# Calculated lattice parameter a and elastic constant C12 for crystals of the Cu3Au type that contain gold

We calculated lattice parameter a and elastic constant C12 for 13 crystals of the Cu3Au type that contain gold. The method was PBEsol, and the program was VASP.

```
crystal  a (Å)  C12 (GPa)
AuRh3    3.856        213
NiAu3    3.948        172
Au3Pd    4.028        172
CuAu3    3.973        158
VAu3     4.047        155
AgAu3    4.070        149
Cu3Au    3.716        147
MnAu3    4.040        144
Ti3Au    4.016        131
Au3Sn    4.200        120
Au3Pb    4.278        106
Cd3Au    4.249         77
AuSn3    4.557         69
```

For the elastic constant C12, AuSn3 marks the low end of the table and AuRh3 the high end. Crystals with a larger lattice parameter a mostly have a lower elastic constant C12. One exception involves Au3Pd and Cu3Au. Of the two, Au3Pd has the larger lattice parameter a, 4.028 Å to 3.716 Å. Its elastic constant C12, at 172 GPa, is higher than the 147 GPa of Cu3Au.